Calculations with SevenNet-l3i5 in SevenNet provided the volume per atom, Young's modulus and bulk modulus of 14 crystals of space group Cm, which are listed in the table below. The mean atomic mass in the table is not a calculated result but follows directly from the chemical formula.

| crystal | volume per atom (Å³) | Young's modulus (GPa) | mean atomic mass (u) | bulk modulus (GPa) |
|---|---|---|---|---|
| Cd2FeAgTe4 | 33.7 | 27 | 112.37 | 28.40 |
| GaIn5Sb4AsP | 32.4 | 45 | 103.06 | 41.77 |
| Cr5Te5S3 | 22.8 | 56 | 76.47 | 37.35 |
| ZrHf3Si8 | 16.5 | 179 | 70.95 | 129.53 |
| AlGa2In2As3P2 | 24.6 | 82 | 68.28 | 58.83 |
| CoCu | 11.5 | 175 | 61.24 | 203.70 |
| Rb3KTa4O12 | 17.1 | 69 | 60.56 | 62.95 |
| AlGa2As2P | 22.6 | 85 | 57.87 | 66.97 |
| Ba3PbS2O10 | 18.2 | 23 | 52.71 | 31.87 |
| W3GeSn2O15 | 12.7 | 132 | 52.46 | 143.41 |
| HfTiNbVSi8 | 14.8 | 165 | 49.57 | 159.71 |
| Rb6ScAlO6 | 21.6 | 27 | 48.62 | 31.85 |
| Sc2GaInS6 | 22.3 | 51 | 46.68 | 38.92 |
| Mg2TiSiO6 | 11.3 | 128 | 22.06 | 90.75 |

The bulk modulus and the Young's modulus tend to rise together: where the bulk modulus is higher, the Young's modulus is mostly higher too. The comparison of GaIn5Sb4AsP with Cr5Te5S3 departs from the trend: the bulk modulus is 41.77 GPa for GaIn5Sb4AsP and 37.35 GPa for Cr5Te5S3, but the Young's modulus is 45 GPa and 56 GPa, so GaIn5Sb4AsP has the lower value. With 203.70 GPa, the bulk modulus of CoCu is the highest in the table. That of Cd2FeAgTe4, 28.40 GPa, is the lowest.